**Crystals that contain lanthanum: calculated Fermi velocity and density of states near the Fermi level**

This table gathers calculated values of Fermi velocity and density of states near the Fermi level for 7 crystals that contain lanthanum. The calculations used HSE06 and were run in the unnamed code. All structures had been relaxed with r2SCAN before these calculations. The mean atomic mass is set by the formula, not by the calculations.

| crystal | structure | mean atomic mass (u) | mean Fermi velocity (×10⁵ m/s) | DOS within 0.2 eV of the Fermi level (states/eV per atom) |
|---|---|---|---|---|
| LaZrN2 | R-3m | 64.5 | 8.4 | 0.23 |
| LaMg3 | Fm-3m | 53.0 | 7.0 | 0.40 |
| La2GaIn | P4/mmm | 115.6 | 4.8 | 0.40 |
| La2SiGe | Amm2 | 94.6 | 3.6 | 0.65 |
| La2AlSi | Amm2 | 83.2 | 3.3 | 0.72 |
| La2InSi | Amm2 | 105.2 | 2.8 | 0.80 |
| La2ZnSi | Amm2 | 92.8 | 2.6 | 0.65 |

Crystals with a higher Fermi velocity tend to have a lower density of states near the Fermi level. For La2AlSi and La2ZnSi the pattern is reversed: La2AlSi leads in Fermi velocity (3.3 ×10⁵ m/s against 2.6 ×10⁵ m/s), yet its density of states near the Fermi level is higher (0.72 states/eV per atom against 0.65 states/eV per atom). LaZrN2 shows the highest Fermi velocity in the table, at 8.4 ×10⁵ m/s, while La2ZnSi shows the lowest, at 2.6 ×10⁵ m/s. For the 4 crystals that contain silicon, the Fermi velocity averages 3.1 ×10⁵ m/s. The other crystals average 6.7 ×10⁵ m/s.